For 7 crystals of three elements, the effective electron mass and minimum direct gap were calculated with rev-vdW-DF2 using VASP, and the results are collected in the table. The mean atomic mass was derived from the formula of each crystal rather than calculated.

```
crystal  structure  electron mass (mₑ)  minimum direct gap (eV)  mean atomic mass (u)
CaSnO2        P4mm               0.385                     1.82                  47.7
MgSnO2        Aem2               0.398                     1.79                  43.8
LiAlO2        P4mm               0.407                     1.76                  16.5
SrTiO3        P4mm               0.575                     2.26                  36.7
Li7AgO4         Cm               0.644                     2.13                  18.4
BePbF4        Pnma               0.806                     5.22                  48.7
ScBN2         P3m1               1.011                     2.33                  20.9
```

The effective electron mass ranged from 0.385 mₑ for CaSnO2 to 1.011 mₑ for ScBN2, so these two crystals had the smallest and the largest effective electron mass in the set. On the whole, the effective electron mass was larger where the minimum direct gap was larger, although the tendency was not strict. Against this tendency, CaSnO2 had a larger minimum direct gap than LiAlO2 (1.82 eV against 1.76 eV) but an effective electron mass that was smaller (0.385 mₑ against 0.407 mₑ).